Every value in the table below is a calculated one: VASP 6.6.1 was used with LDA to obtain the work function and density of states near the Fermi level of 11 films that contain rhodium. Keep in mind that a different method, PBEsol, was used to relax the crystal structures before these calculations were done.

```
crystal,crystal structure,film,work function (eV),DOS within 0.2 eV of the Fermi level (states/eV per atom)
Ti2Al3Rh3(111),–,"9 Å, Rh at the surface",4.637,0.806
Nb2CuRh(110),–,"8 Å, Cu at the surface",4.301,1.090
RhO2(100),rutile,11.2 Å,6.715,0.831
Al2RhRu(110),P4/mmm,4.2 Å,5.030,1.023
Co2Rh(001),Immm,15.4 Å,4.832,1.703
Rh2SiGe(010),Pmc2_1,6.4 Å,4.750,0.405
Al3CoRhRu(010),Amm2,6.2 Å,5.010,0.812
Nb2RhIr(110),–,"8 Å, Ir at the surface",4.808,1.153
RhGe(001),Pnma,12.9 Å,4.818,0.465
NbRh(110),–,"8 Å, Rh at the surface",4.688,1.159
RhRu(0001),–,"9 Å, Rh at the surface",5.495,1.208
```

The work function ranges from 4.301 eV for Nb2CuRh(110) up to 6.715 eV for RhO2(100). In this table the work function and the density of states near the Fermi level show no clear relation to each other.